### Minimum direct gap and ionisation energy in films with (110) faces

What follows is a table of minimum direct gap and ionisation energy for 7 films with (110) faces, all of it calculated with RPBE in PySCF. The structures themselves come from an earlier relaxation with PBEsol.

```
crystal	crystal structure	film	minimum direct gap (eV)	ionisation energy (eV)
In2SbP(110)	–	8 Å, Sb at the surface	0.79	4.114
LiI(110)	rock salt	8.4 Å	3.82	5.866
Zn2TeSe(110)	–	8 Å, Te at the surface	1.94	4.914
AlSb(110)	zinc blende	8.7 Å	1.34	4.921
InP(110)	–	8 Å, P at the surface	1.41	5.184
LiAgCl2(110)	P4/mmm	5.3 Å	2.86	5.371
Cs3I2Br(110)	P4/mmm	9.4 Å	3.67	4.922
```

The largest minimum direct gap in the table belongs to LiI(110), at 3.82 eV, and the smallest to In2SbP(110), at 0.79 eV. Crystals with a higher ionisation energy mostly turn out to have a larger minimum direct gap as well.

AlSb(110) and Zn2TeSe(110) break the pattern. With 4.921 eV, AlSb(110) has the higher ionisation energy (against 4.914 eV for Zn2TeSe(110)), while its minimum direct gap of 1.34 eV is smaller than the 1.94 eV of Zn2TeSe(110). With an ionisation energy of 4.914 eV for Zn2TeSe(110) and 4.922 eV for Cs3I2Br(110), the two are nearly alike in that respect. Their minimum direct gaps, 1.94 eV and 3.67 eV, are not.